Table of volume per atom, Debye temperature and density for crystals of two elements

Listed below are the calculated volume per atom, Debye temperature and density of 15 crystals of two elements. All values come from Tersoff calculations carried out in LAMMPS 22 Jul 2025.

```
crystal	structure	volume per atom (Å³)	elastic Debye temperature (K)	density (g/cm³)
Si3Ge	P-4m2	20.64	500	3.155
GaAs	zinc blende	22.58	316	5.319
Si11Ge	Pmm2	20.23	545	2.610
Si9Ge	Imm2	20.28	540	2.665
Si9Ge	Cm	20.27	540	2.665
Si7Ge5	Cm	21.06	464	3.678
ZnO	wurtzite	11.79	424	5.730
Si11Ge	C2	20.23	545	2.610
Si5Ge3	P-43m	20.95	474	3.550
Si9Ge5	Cm	20.91	476	3.494
SiGe9	I-4m2	22.35	394	5.066
Si13Ge	R3m	20.21	549	2.570
SiC7	P-43m	6.73	1760	3.457
Si5Ge7	Cm	21.49	436	4.178
Si9Ge	I-4	20.27	540	2.665
```

As a general tendency, the Debye temperature is lower where the density is higher. One exception concerns SiC7 and Si9Ge (Imm2). The density is higher for SiC7 (3.457 g/cm³) than for Si9Ge (Imm2) (2.665 g/cm³), while the Debye temperature of SiC7, at 1760 K, is higher than that of Si9Ge (Imm2), at 540 K. The 12 crystals that contain germanium have a mean Debye temperature of 500 K, while the others have a mean of 833 K.